Gap between filled and empty levels and distance to the site's neighbours of germanium-doped crystals that contain oxygen

For 14 germanium-doped crystals that contain oxygen we calculated the gap between filled and empty levels and distance to the site's neighbours with PBE, using VASP, and collected the results in the table below.

```
crystal,crystal structure,defect,gap between filled and empty levels (eV),mean distance to neighbours (Å)
MgAlGaO4,R3m,"Ge-doped, cell of 28 atoms",0.000,2.1860
LaAlO3,I4/mcm,"Ge-doped, cell of 40 atoms",0.000,1.9119
GaIn3O6,R3,"Ge-doped, cell of 40 atoms",0.000,1.9969
AlAgO2,R-3m,"Ge-doped, cell of 28 atoms",0.000,1.9406
Sc2AlGaO6,R3,"Ge-doped, cell of 40 atoms",0.097,2.0991
ScAl2BiO6,R3,"Ge-doped, cell of 40 atoms",0.305,2.1788
InCuO2,R-3m,"Ge-doped, cell of 28 atoms",0.000,1.9833
LaYAl2O6,Imm2,"Ge-doped, cell of 40 atoms",0.000,1.9195
In2O3,R-3c,"Ge-doped, cell of 30 atoms",0.000,2.0133
Cr2SiO4,Fddd,"Ge-doped, cell of 28 atoms",1.617,1.7733
GaInO3,P6_3/mmc,"Ge-doped, cell of 30 atoms",0.000,1.9001
Zn3GaInO6,R3m,"Ge-doped, cell of 44 atoms",0.000,2.0154
Al3InO6,R3,"Ge-doped, cell of 40 atoms",0.000,2.1071
Ba2SnO4,I4/mmm,"Ge-doped, cell of 35 atoms",2.302,1.9837
```

Within this set, there is no clear link between distance to the site's neighbours and gap between filled and empty levels. Ge-doped GaIn3O6 (1.9969 Å) and Ge-doped Ba2SnO4 (1.9837 Å) are close in distance to the site's neighbours, but their gaps between filled and empty levels differ clearly, at 0.000 eV and 2.302 eV. The largest distance to the site's neighbours here is that of Ge-doped MgAlGaO4, 2.1860 Å, and the smallest is that of Ge-doped Cr2SiO4, 1.7733 Å.